The values below are calculated with MACE-MPA-0+D3(BJ) in MACE and cover the change in volume per atom and distance to the site's neighbours of 14 point defects in crystals that contain indium.

| crystal | crystal structure | defect | change in volume (%) | mean distance to neighbours (Å) |
|---|---|---|---|---|
| In2AsP | P3m1 | 25% Ge | -2.967 | 2.516 |
| In8Te3Se3S2 | P3m1 | 12.5% Si | -2.910 | 2.494 |
| GaInAsP | P3m1 | Si-doped, cell of 32 atoms | -0.367 | 2.465 |
| In4TeSeS2 | P3m1 | Sb-doped, −1.5% biaxial strain in the (0001) plane, cell of 32 atoms | -0.339 | 2.784 |
| GaIn3Se2S2 | P3m1 | Br-doped, cell of 32 atoms | -0.074 | 2.665 |
| AlGa4InSb6 | P3m1 | Ge-doped, cell of 36 atoms | 0.166 | 2.696 |
| In3AgP2Se2 | P-4m2 | Tl-doped, cell of 32 atoms | 0.264 | 2.605 |
| AlGaIn2P4 | Pm | 6.25% Si | 0.485 | 2.488 |
| AlGaIn2Te4 | P3m1 | Zn-doped, cell of 32 atoms | 0.494 | 2.643 |
| ZnIn2S4 | R3m | 25% Sn | 0.837 | 2.690 |
| Al3InO6 | R3 | Ge-doped, cell of 40 atoms | 0.933 | 1.933 |
| AlInO3 | R32 | Pb-doped, cell of 40 atoms | 1.141 | 2.260 |
| GaInSe2 | R3m | 14.3% Pb | 1.709 | 2.839 |
| ScInCdO4 | R3m | Pb-doped, cell of 28 atoms | 1.817 | 2.340 |

Of all crystals listed, Pb-doped ScInCdO4 shows the largest change in volume per atom, at 1.817 %, while In2AsP with 25% Ge shows the smallest, at -2.967 %. We find no clear connection between the change in volume per atom and the distance to the site's neighbours of these crystals. Separating the 3 crystals that contain oxygen from the rest gives mean values of change in volume per atom of 1.297 % and -0.246 %, respectively.